The effective electron mass, band gap and effective hole mass of 13 crystals of four elements were calculated with r2SCAN, using GPAW 26.7.0, and are given in the table. All structures had been relaxed with PBE before these calculations.

```json
[
  {"crystal": "Li2ZnGe2O6", "structure": "P2", "electron mass (mₑ)": 0.429, "band gap (eV)": 3.30, "hole mass (mₑ)": 3.79},
  {"crystal": "Li2AlGaO4", "structure": "C222_1", "electron mass (mₑ)": 0.455, "band gap (eV)": 4.47, "hole mass (mₑ)": 2.74},
  {"crystal": "ZrHf2SnO8", "structure": "I-42m", "electron mass (mₑ)": 0.928, "band gap (eV)": 4.23, "hole mass (mₑ)": 1.61},
  {"crystal": "BaLaGaO4", "structure": "I4mm", "electron mass (mₑ)": 0.624, "band gap (eV)": 3.51, "hole mass (mₑ)": 1.57},
  {"crystal": "Li2GaInO4", "structure": "P-3m1", "electron mass (mₑ)": 0.324, "band gap (eV)": 2.48, "hole mass (mₑ)": 1.48},
  {"crystal": "GaInBi2O6", "structure": "P-6m2", "electron mass (mₑ)": 0.415, "band gap (eV)": 1.61, "hole mass (mₑ)": 1.35},
  {"crystal": "ScBe2N2Cl", "structure": "P-6m2", "electron mass (mₑ)": 1.208, "band gap (eV)": 0.60, "hole mass (mₑ)": 0.91},
  {"crystal": "Al2GaBN4", "structure": "Pm", "electron mass (mₑ)": 0.331, "band gap (eV)": 4.14, "hole mass (mₑ)": 0.68},
  {"crystal": "ScAlGa2N4", "structure": "P3m1", "electron mass (mₑ)": 0.243, "band gap (eV)": 2.89, "hole mass (mₑ)": 0.61},
  {"crystal": "Al3GaIn2N6", "structure": "P31m", "electron mass (mₑ)": 0.196, "band gap (eV)": 1.87, "hole mass (mₑ)": 0.52},
  {"crystal": "Al3Ga2InP6", "structure": "P31m", "electron mass (mₑ)": 0.320, "band gap (eV)": 1.88, "hole mass (mₑ)": 0.33},
  {"crystal": "GaCuSeS", "structure": "I2_12_12_1", "electron mass (mₑ)": 0.106, "band gap (eV)": 0.69, "hole mass (mₑ)": 0.29},
  {"crystal": "AlGa2As2P", "structure": "I-4m2", "electron mass (mₑ)": 0.097, "band gap (eV)": 1.62, "hole mass (mₑ)": 0.19}
]
```

On the whole, effective hole mass follows effective electron mass: the larger the effective electron mass, the larger the effective hole mass, with exceptions. Compare ScBe2N2Cl and Li2ZnGe2O6. ScBe2N2Cl has a larger effective electron mass (1.208 mₑ vs 0.429 mₑ), but its effective hole mass is smaller: 0.91 mₑ vs 3.79 mₑ. Effective electron mass is largest for ScBe2N2Cl (1.208 mₑ) and smallest for AlGa2As2P (0.097 mₑ).